Density, minimum direct gap, volume per atom and maximum zone-centre phonon frequency without LO shift across crystals of space group Fm-3m

The table below lists the calculated density, minimum direct gap, volume per atom and maximum zone-centre phonon frequency without LO shift of 7 crystals of space group Fm-3m. All values were obtained with WC in SIESTA 5.4.2.

| crystal | density (g/cm³) | minimum direct gap (eV) | volume per atom (Å³) | max. phonon at Γ, no LO shift (cm⁻¹) |
|---|---|---|---|---|
| Cs2LiInCl6 | 3.662 | 2.586 | 27.22 | 276 |
| BaSrHf2O6 | 7.997 | 3.558 | 14.08 | 849 |
| Ca2TiPbO6 | 5.466 | 1.931 | 13.10 | 845 |
| Ba2TiSiO6 | 6.356 | 2.296 | 11.67 | 709 |
| Ba2TiPbO6 | 7.343 | 1.309 | 14.15 | 740 |
| Sr2TiPbO6 | 6.483 | 1.695 | 13.48 | 803 |
| Cs2LiSbI6 | 4.794 | 1.984 | 40.04 | 234 |

Among these crystals, BaSrHf2O6 has the highest maximum zone-centre phonon frequency without LO shift, at 849 cm⁻¹, and Cs2LiSbI6 the lowest, at 234 cm⁻¹. As a rule, though not without exceptions, the maximum zone-centre phonon frequency without LO shift rises with the density. The tendency does not hold everywhere. For Ba2TiPbO6, the density is 7.343 g/cm³, above the 5.466 g/cm³ of Ca2TiPbO6, but the maximum zone-centre phonon frequency without LO shift of Ba2TiPbO6, 740 cm⁻¹, is lower than that of Ca2TiPbO6, 845 cm⁻¹. Averaged over the 4 crystals that contain titanium, the maximum zone-centre phonon frequency without LO shift is 774 cm⁻¹. For the remainder, the average is 453 cm⁻¹. Replacing one element by its heavier neighbours in the same group lowers the maximum zone-centre phonon frequency without LO shift each time: Ca2TiPbO6 845 cm⁻¹, Sr2TiPbO6 803 cm⁻¹, Ba2TiPbO6 740 cm⁻¹.

A calculation of this type cannot establish that a crystal can be made, and some of those considered here are so far known only from theory.